The density and lattice parameter c of crystals of space group P4/mmm that contain chlorine

For 6 crystals of space group P4/mmm that contain chlorine, the density and lattice parameter c were calculated with WC in SIESTA 5.4.2. The values are collected in the following table.

| crystal | density (g/cm³) | c (Å) |
|---|---|---|
| CsKICl | 3.1 | 6.86 |
| KNaCl2 | 2.1 | 5.98 |
| SrCaPCl | 3.1 | 5.72 |
| CsPbBr2Cl | 4.5 | 5.62 |
| NaAgCl2 | 4.0 | 5.49 |
| NaAuCl2 | 5.8 | 5.47 |

Among these crystals, CsKICl has the largest lattice parameter c, at 6.86 Å, and NaAuCl2 the smallest, at 5.47 Å. For most pairs of crystals, the one with the higher density has the smaller lattice parameter c. The comparison of CsKICl with KNaCl2 departs from the trend: the density is 3.1 g/cm³ for CsKICl and 2.1 g/cm³ for KNaCl2, but the lattice parameter c is 6.86 Å and 5.98 Å, so CsKICl has the larger value.